Calculations with r2SCAN+D3(BJ) in GPAW supplied the effective electron mass and band gap shown here for 10 crystals of space group Pnma. Mean atomic mass is not a calculated result but follows from the chemical formula.

```
crystal  mean atomic mass (u)  electron mass (mₑ)  band gap (eV)
AsSI                       78               0.271          1.550
AsPO4                      28               1.191          5.438
HgS                       116               0.351          1.810
BiSCl                      92               0.660          2.139
As2Se3                     77               0.296          0.887
SbSBr                      78               0.421          1.967
As2Te3                    107               0.176          0.331
BiSBr                     107               0.424          2.290
BiSI                      123               0.361          2.118
SbSI                       94               0.366          1.908
```

As a rule, though not always, the entries with a larger band gap also show a larger effective electron mass. Consider AsSI and As2Se3. Although the band gap of AsSI is larger (1.550 eV against 0.887 eV), its effective electron mass is smaller: 0.271 mₑ against 0.296 mₑ. No monotonic trend in effective electron mass appears down the group: AsSI 0.271 mₑ, SbSI 0.366 mₑ, BiSI 0.361 mₑ. AsPO4 has the largest effective electron mass in the table, at 1.191 mₑ, and As2Te3 the smallest, at 0.176 mₑ.